### Computed maximum shift of a host atom and outward shift of the neighbours of platinum vacancies in crystals that contain platinum

All values in the following table come from MEAM calculations in LAMMPS 22 Jul 2025 and give the maximum shift of a host atom and outward shift of the neighbours of 10 platinum vacancies in crystals that contain platinum.

```
crystal  crystal structure                                                                 defect  max. shift of a host atom (Å)  mean outward shift of neighbours (Å)
TiPt                  Pmma                                           Pt vacancy, cell of 31 atoms                          0.277                                 -0.04
AlPt                 P2_13                                           Pt vacancy, cell of 31 atoms                          0.086                                 -0.05
CuPt                P4/mmm                   Pt vacancy (next to 4 Cu and 8 Pt), cell of 23 atoms                          0.083                                 -0.02
Pt                    R-3m  Pt vacancy, +2.4% biaxial strain in the (111) plane, cell of 26 atoms                          0.054                                 -0.03
NiPt                P4/mmm                                           Pt vacancy, cell of 31 atoms                          0.052                                 -0.01
Cu5Pt                 Cmmm                                           Pt vacancy, cell of 35 atoms                          0.048                                 -0.02
FePt                  R-3m                                           Pt vacancy, cell of 31 atoms                          0.037                                 -0.02
CuPt7                Fm-3m                  Pt vacancy (next to 2 Cu and 10 Pt), cell of 31 atoms                          0.034                                 -0.03
Cu3Pt           Cu3Au type                                           Pt vacancy, cell of 31 atoms                          0.015                                 -0.01
Al2Pt         antifluorite                                           Pt vacancy, cell of 23 atoms                          0.011                                 -0.01
```

As a rule of thumb for this table, a larger maximum shift of a host atom goes along with a smaller outward shift of the neighbours, though not in every case. One exception to this is the Pt vacancy in NiPt, which has a larger maximum shift of a host atom than the Pt vacancy in CuPt7 (0.052 Å against 0.034 Å), yet its outward shift of the neighbours of -0.01 Å is larger than the -0.03 Å of the Pt vacancy in CuPt7. Looking at the maximum shift of a host atom, the values span from 0.011 Å for the Pt vacancy in Al2Pt to 0.277 Å for the Pt vacancy in TiPt.